For 11 point defects in crystals that contain germanium we calculated the distance to the site's neighbours and change in volume per atom with GFN1-xTB, using tblite, and the results are collected in the following table.

| crystal | crystal structure | defect | mean distance to neighbours (Å) | change in volume (%) |
|---|---|---|---|---|
| Si5Ge3 | Cm | 8.33% Bi | 2.69 | 1.4 |
| Si4GeSn3 | P2 | As-doped, cell of 32 atoms | 2.58 | -1.3 |
| SiGe5 | Imm2 | 11.1% B | 2.25 | -1.6 |
| Ge3Sn | P6_3mc | 4.17% Ga | 2.57 | 0.1 |
| Si5Ge4Sn | R3m | 25% Sb | 2.64 | 1.7 |
| Si7Ge | R-3m | 14.3% As, +0.8% biaxial strain in the (0001) plane | 2.65 | 0.2 |
| Si2GeC3 | P3m1 | P-doped, cell of 24 atoms | 1.91 | -0.4 |
| GeSn | wurtzite | P-doped, cell of 36 atoms | 2.60 | -0.4 |
| SiGe5Sn2 | I-4 | P-doped, cell of 32 atoms | 2.45 | -0.1 |
| SiGe6Sn5 | P31m | C-doped, cell of 36 atoms | 2.17 | -5.2 |
| SiGeSn2 | R3m | 6.25% Sb | 2.63 | 0.2 |

- As a rule of thumb for this table, the distance to the site's neighbours is larger in crystals whose change in volume per atom is larger.
- The tendency does not hold everywhere. Compare Ge3Sn with 4.17% Ga and P-doped GeSn: the change in volume per atom is 0.1 % for Ge3Sn with 4.17% Ga and -0.4 % for P-doped GeSn, while the distance to the site's neighbours is 2.57 Å for Ge3Sn with 4.17% Ga and 2.60 Å for P-doped GeSn, so the distance to the site's neighbours of Ge3Sn with 4.17% Ga is smaller.
- The largest distance to the site's neighbours belongs to Si5Ge3 with 8.33% Bi (2.69 Å). The smallest distance to the site's neighbours belongs to P-doped Si2GeC3 (1.91 Å).